## Computed mean nearest-neighbour distance, density and Fermi velocity of crystals that contain tungsten

We calculated the mean nearest-neighbour distance, density and Fermi velocity of 16 crystals that contain tungsten with SCAN in VASP, and the table collects the results.

```
crystal          mean nearest-neighbour distance (Å)  density (g/cm³)  mean Fermi velocity (×10⁵ m/s)
NbW (CsCl type)                                2.787             13.8                           8.701
NbWMo (P3m1)                                   2.754             12.7                           7.932
NbW (Cmme)                                     2.722             13.8                           6.345
Rh2WMo (P4/mmm)                                2.712             14.1                           7.677
RhW (WC type)                                  2.711             16.6                           5.273
PtIrWMo (Pmm2)                                 2.710             19.1                           6.128
ReW (CsCl type)                                2.694             20.4                           6.968
MgW (Cmmm)                                     2.680             10.5                           5.353
Ru3W (Pmmm)                                    2.673             14.4                           4.340
VW (Cmmm)                                      2.620             13.6                           5.133
TiWSi2 (P-6m2)                                 2.571              8.1                           4.774
ZrWSi (P3m1)                                   2.541              9.4                           4.088
W2SiC (Pmm2)                                   2.275             13.1                           3.625
TaWN2 (P-6m2)                                  2.197             15.7                           5.808
ZrWC (P3m1)                                    2.188             11.1                           2.182
WGeC2 (P-4m2)                                  2.024              9.1                           5.806
```

The largest mean nearest-neighbour distance belongs to NbW (CsCl type), at 2.787 Å. The smallest belongs to WGeC2, at 2.024 Å. Comparing any two crystals, the one with the larger mean nearest-neighbour distance usually has the higher Fermi velocity too. For Ru3W and TaWN2, the mean nearest-neighbour distance is 2.673 Å and 2.197 Å, and the Fermi velocity is 4.340 ×10⁵ m/s and 5.808 ×10⁵ m/s. Here the crystal with the larger mean nearest-neighbour distance has the lower Fermi velocity, against the tendency. Another exception is TiWSi2 compared with WGeC2. Although TiWSi2 has the larger mean nearest-neighbour distance, 2.571 Å against 2.024 Å for WGeC2, it has a lower Fermi velocity: 4.774 ×10⁵ m/s against 5.806 ×10⁵ m/s. The mean nearest-neighbour distance hardly separates TaWN2 from ZrWC (2.197 Å and 2.188 Å), while the Fermi velocity does: 5.808 ×10⁵ m/s for TaWN2, 2.182 ×10⁵ m/s for ZrWC.